For 8 films with (110) faces that contain selenium I ran PBEsol calculations in VASP 6.6.1. The table shows the resulting surface energy, ionisation energy, band gap and mean nearest-neighbour distance.

| crystal | crystal structure | film | surface energy (J/m²) | ionisation energy (eV) | band gap (eV) | mean nearest-neighbour distance (Å) |
|---|---|---|---|---|---|---|
| Cd3TeSe2(110) | Cmc2_1 | 4.3 Å | 0.2 | 5.8 | 2.2 | 2.60 |
| MgCdSe2(110) | I-42d | 17.0 Å | 0.4 | 6.0 | 1.8 | 2.56 |
| CdSe(110) | zinc blende | 12.9 Å | 0.3 | 5.7 | 1.1 | 2.60 |
| SrMgSe2(110) | P4/mmm | 8.9 Å | 0.3 | 4.5 | 0.9 | 2.79 |
| Pb5Te2Se3(110) | C2/m | 8.3 Å | 0.4 | 4.7 | 0.9 | 2.91 |
| Pb2TeSe(110) | P4mm | 12.7 Å | 0.2 | 4.5 | 0.6 | 2.93 |
| TiSnSe4(110) | Imma | 10.4 Å | 0.3 | 5.7 | 0.5 | 2.51 |
| Sn4PbSe5(110) | I4/mmm | 9.0 Å | 0.2 | 4.1 | 0.2 | 2.91 |

The band gap ranges from 0.2 eV for Sn4PbSe5(110) up to 2.2 eV for Cd3TeSe2(110). Crystals with a higher ionisation energy mostly have a larger band gap as well, though not in every case. One case that doesn't fit is TiSnSe4(110) compared with SrMgSe2(110). The ionisation energy of TiSnSe4(110) is 5.7 eV and that of SrMgSe2(110) is 4.5 eV, but the band gap of TiSnSe4(110) (0.5 eV) is smaller than the 0.9 eV of SrMgSe2(110). Averaged over the 3 crystals that contain cadmium, the band gap is 1.7 eV. For the rest it is 0.6 eV.